# Calculated electron affinity, surface energy and minimum direct gap of films that contain sulfur

For 9 films that contain sulfur, the electron affinity, surface energy and minimum direct gap come from calculations with AM05 in SIESTA 5.4.2. The table collects them.

```
crystal           crystal structure    film  electron affinity (eV)  surface energy (J/m²)  minimum direct gap (eV)
Hg2TeS(11-20)                   R3m   8.8 Å                   4.120                    0.2                     0.99
Cd3TeSeS(010)                    Cm   4.3 Å                   3.431                    0.2                     2.27
Na4SeS(101)                  P4/mmm   7.7 Å                   1.262                    0.2                     2.48
ZnHgS2(11-20)                   R3m   7.9 Å                   4.004                    0.3                     1.74
ZnCd2SeS2(11-20)               P3m1   4.1 Å                   3.340                    0.3                     2.50
Cd2SeS(11-20)                   R3m   6.3 Å                   3.928                    0.4                     1.81
Zn5TeSe2S2(100)               I-4m2   6.1 Å                   3.366                    0.4                     1.78
MgS(001)                  rock salt  15.5 Å                   2.606                    0.5                     2.97
KYS2(11-20)                    R-3m   4.0 Å                   1.915                    0.5                     3.18
```

The largest electron affinity belongs to Hg2TeS(11-20), at 4.120 eV. The smallest belongs to Na4SeS(101), at 1.262 eV. Crystals with a larger minimum direct gap mostly have a smaller electron affinity. MgS(001) and Na4SeS(101) break the tendency. With 2.97 eV, MgS(001) has a larger minimum direct gap than Na4SeS(101), which has 2.48 eV. Yet the electron affinity of MgS(001), 2.606 eV, is larger than that of Na4SeS(101), 1.262 eV. With almost equal minimum direct gaps (2.48 eV and 2.50 eV), Na4SeS(101) and ZnCd2SeS2(11-20) still differ clearly in electron affinity: 1.262 eV against 3.340 eV.